### Calculated values: density and volume per atom of crystals of space group P1 that contain phosphorus

Below are 12 crystals of space group P1 that contain phosphorus with their density and volume per atom. The values come from calculations with SevenNet-0, run in SevenNet 0.13.0. The mean atomic mass was not calculated with the other values. It is taken from the formula.

```
crystal        density (g/cm³)  volume per atom (Å³)  mean atomic mass (u)
Al10GaInP6N6             3.236                  15.5                    30
Al4B4Sb2AsP5             3.631                  17.8                    39
Be2SiGeAs2P2             3.727                  18.4                    41
Al3GaIn2P2N4             4.515                  15.3                    42
Al4B4Sb2As5P             4.364                  19.0                    50
Ga5InAs5P                4.992                  24.1                    72
Zn4Sn4Sb2AsP5            4.914                  25.5                    76
Zn2Sn2SbAsP2             5.022                  25.9                    78
Nb4As3P                  7.415                  17.6                    78
Ga3In3As5P               5.112                  26.0                    80
Al2In4SbAs4P             4.795                  27.9                    80
AlIn3Bi2P2               5.718                  30.9                   106
```

Of these crystals, Nb4As3P has the highest density, at 7.415 g/cm³. Al10GaInP6N6 has the lowest density, at 3.236 g/cm³. In general, the higher the mean atomic mass, the higher the density. One exception is Ga3In3As5P against Nb4As3P. Ga3In3As5P has the higher mean atomic mass (80 u against 78 u), but its density is lower: 5.112 g/cm³ against 7.415 g/cm³. Ga3In3As5P is less dense than Nb4As3P, although its atoms are heavier. The reason is the room they take. The volume per atom is 26.0 Å³ for Ga3In3As5P, against 17.6 Å³ for Nb4As3P. Density is mean atomic mass over volume per atom.